The table below lists the change in volume per atom and distance to the site's neighbours of 11 point defects in crystals that contain hafnium. All values were calculated with PBE in VASP 6.6.1.

```
crystal    crystal structure                      defect  change in volume (%)  mean distance to neighbours (Å)
Sr2HfRuO6               I4/m                    16.7% Cl                 18.34                            2.668
HfSiO4              I4_1/amd  Bi-doped, cell of 36 atoms                  2.56                            2.312
Zr3Hf2O10             I4/mmm                       10% N                  1.86                            2.258
HfTi2GeO8               P2/m   F-doped, cell of 24 atoms                  1.65                            2.138
HfSiC2                  P3m1                    12.5% Ga                  1.09                            2.109
Hf2PN                   R-3m                       25% C                  0.78                            2.300
HfTi2C3                P-3m1  Zr-doped, cell of 24 atoms                  0.37                            2.292
Hf2S                P6_3/mmc  Zr-doped, cell of 24 atoms                  0.30                            2.636
CaMg4Hf                P-6m2                     16.7% Y                 -0.48                            3.497
Ba2HfTiO6              Fm-3m                       25% K                 -0.53                            2.917
HfC                   P6_3mc   B-doped, cell of 32 atoms                 -4.41                            2.286
```

The change in volume per atom did not follow the distance to the site's neighbours in any recognizable way among these crystals. Of the crystals in the table, Sr2HfRuO6 with 16.7% Cl had the largest change in volume per atom, at 18.34 %, and B-doped HfC the smallest, at -4.41 %.